Table of computed ionisation energy, electron affinity and band gap for films that contain antimony

Below we give the ionisation energy, electron affinity and band gap for 14 films that contain antimony, as calculated with HSE06+D3(BJ) in VASP. The geometries stem from an earlier relaxation at the PBE level.

```
crystal            crystal structure                     film  ionisation energy (eV)  electron affinity (eV)  band gap (eV)
Na6BiSb(11-20)                 P-6m2                   13.6 Å                    3.78                     3.3           0.45
Al3SbAsP(11-20)                 P3m1                    4.1 Å                    6.03                     3.5           2.58
GaAgSbCl(11-20)                  R3m                    8.7 Å                    5.64                     3.5           2.14
GaInSb2(11-20)                  P3m1                    4.5 Å                    5.47                     3.5           1.95
BaMg2Sb2(10-11)                P-3m1                   14.9 Å                    4.96                     3.6           1.34
GaIn2Sb2As(100)                 Imm2                    8.9 Å                    4.99                     3.6           1.36
AlGaBiSb(11-20)                  R3m                    9.0 Å                    4.73                     3.6           1.09
Sb4Te3S3(010)                   C2/m                    8.2 Å                    5.58                     3.7           1.86
AlGa2SbAs2(11-20)               P3m1                    8.3 Å                    5.32                     3.8           1.54
In2SbAs(11-20)                   R3m                    9.1 Å                    5.09                     3.9           1.21
Ga3SbAs2(010)                   Imm2                   18.8 Å                    4.95                     3.9           1.05
Bi3SbTe5Se(010)                   Cm                    8.6 Å                    5.47                     4.0           1.46
InSb(110)                zinc blende                    7.0 Å                    4.97                     4.1           0.87
Al5Sb2As3(110)                     –  10 Å, Sb at the surface                    5.19                     4.3           0.89
```

The band gap and the ionisation energy follow a common trend: where the band gap is larger, the ionisation energy is usually higher too. The trend does not hold for BaMg2Sb2(10-11) and Al5Sb2As3(110). Although the band gap of BaMg2Sb2(10-11) is larger (1.34 eV against 0.89 eV), its ionisation energy is lower (4.96 eV against 5.19 eV). The largest band gap belongs to Al3SbAsP(11-20) (2.58 eV) and the smallest band gap to Na6BiSb(11-20) (0.45 eV). The 3 crystals that contain bismuth have a mean band gap of 1.00 eV, and the remaining ones a mean band gap of 1.53 eV.